**Computed band gap and effective electron mass for crystals that contain strontium**

The following table contains calculated values of the band gap and effective electron mass for 8 crystals that contain strontium. The calculations were performed in GPAW with r2SCAN.

| crystal | band gap (eV) | electron mass (mₑ) |
|---|---|---|
| SrO (rock salt) | 3.8 | 0.524 |
| Sr2ZnWO6 (Fm-3m) | 3.2 | 1.667 |
| BaSr3S4 (Pm-3m) | 2.7 | 0.426 |
| SrSnO3 (Pnma) | 2.6 | 0.358 |
| Sr2Ti3PbO9 (P4/mmm) | 2.3 | 0.662 |
| BaSrTi2O6 (Fm-3m) | 2.2 | 0.615 |
| Sr2VInO6 (Fm-3m) | 2.0 | 2.335 |
| Sr4Al3GaSi4H4 (P3m1) | 0.7 | 0.265 |

No clear relation between effective electron mass and band gap is apparent in this table. At 3.8 eV, the band gap of SrO is the largest in this set. That of Sr4Al3GaSi4H4, at 0.7 eV, is the smallest.

Whether all of these crystals can be made is not shown by calculations of this kind. Several may exist only on paper.